Elemental crystals: density of states near the Fermi level, mean nearest-neighbour distance and density

This record gives calculated density of states near the Fermi level, mean nearest-neighbour distance and density for 7 elemental crystals. The calculations were run in Quantum ESPRESSO with LDA.

```
crystal  structure  DOS within 0.2 eV of the Fermi level (states/eV per atom)  mean nearest-neighbour distance (Å)  density (g/cm³)
Cd             fcc                                                        0.4                                3.038             9.42
Sn            Ia-3                                                        0.3                                2.819             6.50
Sn         diamond                                                        0.1                                2.800             5.83
Se            Pmma                                                        0.5                                2.660             6.13
Rh             fcc                                                        1.2                                2.658            12.87
Co             fcc                                                        1.1                                2.423             9.73
Cu             bcc                                                        0.3                                2.422             9.65
```

Rh came out with the highest density of states near the Fermi level, 1.2 states/eV per atom. At the other end, Sn (diamond) gave 0.1 states/eV per atom. A higher density of states near the Fermi level mostly went together with a higher density. Against the tendency, Se shows a higher density of states near the Fermi level than Cu (0.5 states/eV per atom vs. 0.3 states/eV per atom), while its density is lower (6.13 g/cm³ vs. 9.65 g/cm³).